### Table of minimum direct gap, maximum zone-centre phonon frequency without LO shift and density, crystals of space group Pmm2

Listed: minimum direct gap, maximum zone-centre phonon frequency without LO shift and density of 7 crystals of space group Pmm2. All values were calculated with LDA in CP2K 2026.2.

| crystal | minimum direct gap (eV) | max. phonon at Γ, no LO shift (cm⁻¹) | density (g/cm³) |
|---|---|---|---|
| Al4AsP3 | 1.4 | 443.18 | 2.78 |
| In2BrClO2 | 2.1 | 628.68 | 5.30 |
| Ga4AsP3 | 1.3 | 383.61 | 4.57 |
| In4AsP3 | 0.2 | 335.96 | 5.10 |
| Si2GeSn | 0.4 | 458.76 | 4.46 |
| TiSnPb2O6 | 2.1 | 719.30 | 8.83 |
| CdPbSeS | 1.1 | 244.14 | 5.91 |

The maximum zone-centre phonon frequency without LO shift and the minimum direct gap tend to increase together. Against the tendency, the minimum direct gap of Si2GeSn is smaller than that of Ga4AsP3 (0.4 eV against 1.3 eV), although Si2GeSn has the higher maximum zone-centre phonon frequency without LO shift (458.76 cm⁻¹ against 383.61 cm⁻¹).